### Calculated outward shift of the neighbours, defect formation energy and density of states near the Fermi level for point defects in crystals that contain phosphorus

The table below lists the outward shift of the neighbours, defect formation energy and density of states near the Fermi level of 7 point defects in crystals that contain phosphorus, all calculated with PBE in the unnamed plane-wave code.

| crystal | crystal structure | defect | mean outward shift of neighbours (Å) | defect formation energy (eV) | DOS within 0.4 eV of the Fermi level (states/eV per atom) |
|---|---|---|---|---|---|
| TaNb3AsP3 | Pmm2 | Ta-on-Nb antisite (next to 2 As and 4 P), cell of 32 atoms | 0.00 | 0.206 | 0.250 |
| Ru2SbP | Pmn2_1 | Sb-on-Ru antisite (11-fold site), cell of 32 atoms | 0.12 | 1.966 | 0.522 |
| Nb4AsP3 | C2 | As vacancy, cell of 31 atoms | -0.03 | 3.553 | 0.410 |
| Nb2AsP | Imm2 | As vacancy, cell of 35 atoms | -0.01 | 3.723 | 0.408 |
| NiMoP2 | P6_3/mmc | Mo-on-P antisite, cell of 32 atoms | 0.17 | 3.728 | 0.391 |
| TaNb2P3 | P-6m2 | P vacancy (next to 3 Nb and 3 Ta), cell of 23 atoms | 0.01 | 4.204 | 0.407 |
| Hf2Si2PI | P4mm | Hf vacancy (next to 4 P and 4 Si), cell of 23 atoms | -0.08 | 5.080 | 0.408 |

The defect formation energy spans from 0.206 eV for the Ta-on-Nb antisite in TaNb3AsP3 to 5.080 eV for the Hf vacancy in Hf2Si2PI. Knowing the outward shift of the neighbours of a crystal here tells us little about its defect formation energy.